# Computed distance to the site's neighbours and density of states near the Fermi level for point defects in crystals that contain aluminium

Here are the calculated distance to the site's neighbours and density of states near the Fermi level of 20 point defects in crystals that contain aluminium. Method: PBEsol, run in Quantum ESPRESSO 7.5.

```
crystal       crystal structure                                         defect  mean distance to neighbours (Å)  DOS within 0.4 eV of the Fermi level (states/eV per atom)
TiNbAlC                   P-3m1                                         25% Zn                            2.951                                                      0.410
Al2CoCu                  P4/mmm                                       6.25% Mn                            2.657                                                      0.440
Al2In2PN3                  Pmm2                                       8.33% Ge                            2.384                                                      0.117
Al10WMo                    P312                     Sn-doped, cell of 36 atoms                            2.849                                                      0.209
Mn3AlC                    Pm-3m                                        12.5% B                            1.922                                                      0.863
MnAlNi2                 Heusler                                       12.5% Cr                            2.482                                                      0.722
Mg3AlPt2                  Fd-3m                     Au-doped, cell of 24 atoms                            2.842                                                      0.363
ZrAl3                    I4/mmm                     Hf-doped, cell of 32 atoms                            2.884                                                      0.263
AlCu                       R-3m                     Ga-doped, cell of 32 atoms                            2.664                                                      0.316
AlGa2InAs2N2               Pmm2                                       12.5% Hg                            2.366                                                      0.178
AlCu3Ag4                   Pmm2                                         25% Cd                            2.821                                                      0.308
Al2CoRu                    R-3m                     Zn-doped, cell of 32 atoms                            2.722                                                      0.469
Ta3AlC2                P6_3/mmc                                       16.7% Zr                            2.227                                                      0.298
Al2CuRu                  P4/mmm                     Cd-doped, cell of 32 atoms                            2.650                                                      0.391
Ti4Al3Mo                     Cm  25% Nb, −3% biaxial strain in the (100) plane                            2.922                                                      0.853
SrAlSi                    P-6m2                     Ga-doped, cell of 24 atoms                            2.430                                                      0.389
Ti2Al3Ru                  I-4m2                                       16.7% Ge                            2.862                                                      0.559
Hf3Nb2Al3              P6_3/mcm                                       12.5% Sc                            2.799                                                      0.774
AlGa2Bi3                   P3m1                     Tl-doped, cell of 24 atoms                            2.915                                                      0.117
AlNi                  CsCl type                     Pd-doped, cell of 32 atoms                            2.578                                                      0.456
```

Compare TiNbAlC with 25% Zn and Ti4Al3Mo with 25% Nb. Their distance to the site's neighbours is almost the same, 2.951 Å and 2.922 Å, but the density of states near the Fermi level differs: 0.410 states/eV per atom against 0.853 states/eV per atom. In this set, the density of states near the Fermi level does not follow the distance to the site's neighbours in any clear way. Crystals that contain titanium (3 of them) average 0.607 states/eV per atom in density of states near the Fermi level, the rest 0.393 states/eV per atom.